For 15 crystals of space group Cmmm that contain oxygen, the longitudinal speed of sound and Debye temperature given below were calculated at the MACE-MPA-0 level using MACE. The mean atomic mass column follows from the formulas and is not an outcome of the calculations.

| crystal | longitudinal speed of sound (km/s) | mean atomic mass (u) | elastic Debye temperature (K) |
|---|---|---|---|
| InAsO4 | 6.775 | 42.29 | 542 |
| Hf2GeSnO8 | 6.371 | 56.36 | 513 |
| MgSb2O6 | 6.759 | 40.42 | 559 |
| MgNb2O6 | 7.353 | 34.01 | 579 |
| WMo2O9 | 7.711 | 43.31 | 587 |
| HfNbO4 | 6.467 | 55.90 | 456 |
| Ti3NbO8 | 7.756 | 30.37 | 546 |
| TaSbO4 | 5.539 | 61.12 | 373 |
| MgZnO2 | 6.024 | 30.42 | 389 |
| LuWO4 | 5.638 | 70.47 | 414 |
| LuTaO4 | 5.724 | 69.99 | 434 |
| Bi4TeSO4 | 3.546 | 105.96 | 189 |
| NaSrTa2O6 | 6.102 | 56.85 | 476 |
| TaTeO | 4.207 | 108.18 | 250 |
| Hf3NbO8 | 6.481 | 63.03 | 498 |

The Debye temperature ranges from 189 K for Bi4TeSO4 to 587 K for WMo2O9. Crystals with a higher Debye temperature tend to have a higher longitudinal speed of sound as well. The tendency does not hold for MgNb2O6 and Ti3NbO8. Although MgNb2O6 has a higher Debye temperature (579 K, against 546 K for Ti3NbO8), its longitudinal speed of sound of 7.353 km/s is lower than the 7.756 km/s of Ti3NbO8. Whether all of these crystals can be made is not addressed by calculations of this type, and some of them are purely hypothetical.